### Computed values of distance to the site's neighbours and change in volume per atom across point defects in crystals that contain zinc

Calculations with PET-OMAD-S in UPET were carried out for 18 point defects in crystals that contain zinc. The table gives the resulting distance to the site's neighbours and change in volume per atom.

| crystal | crystal structure | defect | mean distance to neighbours (Å) | change in volume (%) |
|---|---|---|---|---|
| MgZnO2 | Cm | Cl-doped, cell of 36 atoms | 2.41 | 3.955 |
| ZnCuS2 | P-4m2 | 25% In | 2.45 | 3.772 |
| ZnSnP2 | I-42d | 10% Te | 2.76 | 2.344 |
| La2Zn2SbAsO2 | P4mm | In-doped, cell of 32 atoms | 2.97 | 2.202 |
| Zn2TeSe | R3m | In-doped, cell of 28 atoms | 2.71 | 2.166 |
| SrZnPdSi2 | I-4m2 | In-doped, cell of 25 atoms | 2.63 | 1.887 |
| ZnGeO3 | R3c | In-doped, cell of 40 atoms | 2.07 | 1.759 |
| ZnCdTe2 | Pmm2 | 8.33% Cl | 2.85 | 0.902 |
| NaZnAs | P4/nmm | 6.25% Te, +2.25% biaxial strain in the (001) plane | 2.85 | 0.837 |
| SrZn13 | Fm-3c | Ga-doped, cell of 28 atoms | 2.63 | 0.722 |
| LaZn | CsCl type | Al-doped, cell of 32 atoms | 3.20 | 0.272 |
| Mg2ZnO3 | I4/mmm | N-doped, cell of 30 atoms | 2.06 | 0.159 |
| ZnSnO3 | R-3 | 7.14% Ta | 2.01 | -0.082 |
| ZnSnTeSe | R3m | In-doped, cell of 28 atoms | 2.94 | -0.635 |
| ZnSnSb2 | I-42d | Al-doped, cell of 40 atoms | 2.67 | -1.069 |
| HfZn2 | cubic Laves | 12.5% Ta | 3.00 | -1.218 |
| ZnO | zinc blende | 25% H | 1.91 | -2.268 |
| HgZnTe2 | P6_3mc | 6.25% P | 2.38 | -2.460 |

Of the crystals in the table, Cl-doped MgZnO2 has the largest change in volume per atom at 3.955 %, and HgZnTe2 with 6.25% P the smallest at -2.460 %. For the crystals listed, the distance to the site's neighbours gives no reliable indication of the change in volume per atom. Although the distance to the site's neighbours is almost identical for In-doped Zn2TeSe (2.71 Å) and Al-doped ZnSnSb2 (2.67 Å), the change in volume per atom is 2.166 % for the former and -1.069 % for the latter.